### Results for crystals of space group Imm2: band gaps

Below are 7 crystals of space group Imm2 with their band gaps. The values come from calculations with PBE, run in GPAW with local orbitals. The crystal structures used here were relaxed beforehand with PBEsol. The mean atomic mass needs no calculation. The formula alone fixes it.

```
crystal,mean atomic mass (u),band gap (eV)
NbV2WS8,52.93,0.00
AlGa2As3,65.20,0.99
MgZn2Te3,89.64,1.59
AlGa2P3,43.23,1.66
MgZn2Se3,65.33,1.70
Zn2BeTe3,87.10,1.99
MgZn2S3,41.87,2.53
```

At 2.53 eV, the band gap of MgZn2S3 is the largest here. The band gap of NbV2WS8, 0.00 eV, is the smallest. Knowing the band gap of a crystal here says little about its mean atomic mass. Along MgZn2S3 2.53 eV, MgZn2Se3 1.70 eV, MgZn2Te3 1.59 eV, one element is replaced by the next one down its group. The band gap goes down each time.